We calculated the minimum optical phonon frequency, maximum zone-centre phonon frequency without LO shift and mean nearest-neighbour distance of 13 crystals of two elements. The method was EAM. The calculations ran in LAMMPS 22 Jul 2025.

```
crystal             min. optical phonon at Γ (cm⁻¹)  max. phonon at Γ, no LO shift (cm⁻¹)  mean nearest-neighbour distance (Å)
Au7Pd (Cmmm)                                     50                                142.72                                2.853
Ta8Au (I4/mmm)                                   60                                155.41                                2.836
AuPt7 (Fm-3m)                                    61                                159.28                                2.786
Ta5W3 (P2/m)                                     88                                192.68                                2.775
FeAg (P4/mmm)                                   155                                221.94                                2.762
CoAg3 (R-3m)                                     58                                225.60                                2.726
AgW6 (Fmmm)                                      41                                232.36                                2.733
Ta3Mo2 (Fmmm)                                    58                                248.04                                2.760
Fe3Pd2 (R-3m)                                    56                                249.14                                2.603
Al3Au (Cu3Au type)                              118                                262.94                                2.876
Cu5W (P6_322)                                   -37                                263.63                                2.582
TiMo7 (Cmmm)                                     53                                290.91                                2.719
AlPt (P2_13)                                     47                                308.24                                2.561
```

As a rule, a larger mean nearest-neighbour distance goes with a lower maximum zone-centre phonon frequency without LO shift in this table. Not every pair follows the trend. For Al3Au, the mean nearest-neighbour distance is 2.876 Å and the maximum zone-centre phonon frequency without LO shift is 262.94 cm⁻¹. For FeAg, they are 2.762 Å and 221.94 cm⁻¹. So Al3Au has the larger mean nearest-neighbour distance but the higher maximum zone-centre phonon frequency without LO shift. The largest mean nearest-neighbour distance in the table belongs to Al3Au, at 2.876 Å. The smallest belongs to AlPt, at 2.561 Å. Check the phonon table for negative frequencies. Each one stands for an imaginary frequency. Their presence means that this form of the structure is not stable.